Calculated values: densities of states near the Fermi level of crystals of two elements

We calculated the densities of states near the Fermi level of 15 crystals of two elements with PBE in Quantum ESPRESSO 7.5. The table collects the results. Prior to these calculations, the structures were relaxed with PBEsol. Unlike the other columns, the mean atomic mass follows directly from the formula.

| crystal | structure | DOS within 0.2 eV of the Fermi level (states/eV per atom) | mean atomic mass (u) |
|---|---|---|---|
| SiC | rock salt | 0.137 | 20.05 |
| Ti2N | I4_1/amd | 0.421 | 36.58 |
| TiSi | Pnma | 0.294 | 37.98 |
| TiSi | P6_3/mmc | 0.263 | 37.98 |
| Al3Cu2 | R-3m | 0.318 | 41.61 |
| TiGe | rock salt | 0.309 | 60.25 |
| MgAg | R-3m | 0.314 | 66.09 |
| Co3Se4 | C2/m | 0.744 | 70.38 |
| ZrZn2 | cubic Laves | 1.236 | 73.99 |
| OsO2 | rutile | 0.467 | 74.08 |
| NbMo | R-3m | 0.861 | 94.43 |
| Zr3Hf | P6_3/mmc | 0.916 | 113.04 |
| Nb2W3 | C2/m | 0.481 | 147.47 |
| TiW4 | C2/m | 0.617 | 156.65 |
| ReW3 | Pm-3n | 0.847 | 184.43 |

As a tendency, a higher density of states near the Fermi level is found together with a higher mean atomic mass. One exception is TiW4, whose mean atomic mass (156.65 u) is higher than that of ZrZn2 (73.99 u) while its density of states near the Fermi level (0.617 states/eV per atom) is lower than that of ZrZn2 (1.236 states/eV per atom). The density of states near the Fermi level ranges from 0.137 states/eV per atom for SiC to 1.236 states/eV per atom for ZrZn2. For the 3 crystals that contain silicon, the mean density of states near the Fermi level is 0.231 states/eV per atom, compared with 0.628 states/eV per atom for the rest. The mean atomic mass of ZrZn2 (73.99 u) is close to that of OsO2 (74.08 u), whereas their density of states near the Fermi level differs clearly, at 1.236 states/eV per atom and 0.467 states/eV per atom.